The table lists 15 crystals that contain lithium together with their band gap and volume per atom. All values were calculated with AM05 in VASP.

```
crystal                band gap (eV)  volume per atom (Å³)
Li2O (antifluorite)            4.925                   8.2
Li7TaO6 (R3)                   4.454                   9.3
LiPN2 (I-42d)                  3.710                   9.3
Li2HfMoO6 (R3)                 3.185                  11.3
NaLiSe (half-Heusler)          2.570                  22.5
NaLiVBiO6 (R3)                 1.289                  12.5
Li2PbO3 (C2/c)                 1.195                  10.8
Li3N (P6/mmm)                  1.050                  11.0
Li3As (P6_3/mmc)               0.580                  16.0
Li7Pb2 (Cmmm)                  0.000                  18.7
LiSiPb (P6_3/mmc)              0.000                  20.6
LiInTe2 (R3m)                  0.000                  32.8
LiMg7 (P-6m2)                  0.000                  22.1
Li2TaNbN2Cl2 (P-6m2)           0.000                  13.5
LiYCu2P2 (P-3m1)               0.000                  14.5
```

There is a general trend between the volume per atom and the band gap. It is not strict, but a larger volume per atom mostly means a smaller band gap. An exception to the trend: NaLiSe has a larger volume per atom than Li2TaNbN2Cl2 (22.5 Å³ against 13.5 Å³), but a larger band gap (2.570 eV against 0.000 eV). The largest volume per atom in the table belongs to LiInTe2, at 32.8 Å³. The smallest belongs to Li2O, at 8.2 Å³. Two crystals can match in the volume per atom and still differ in the band gap. For NaLiSe and LiMg7 the volumes per atom are 22.5 Å³ and 22.1 Å³. The band gaps are 2.570 eV and 0.000 eV.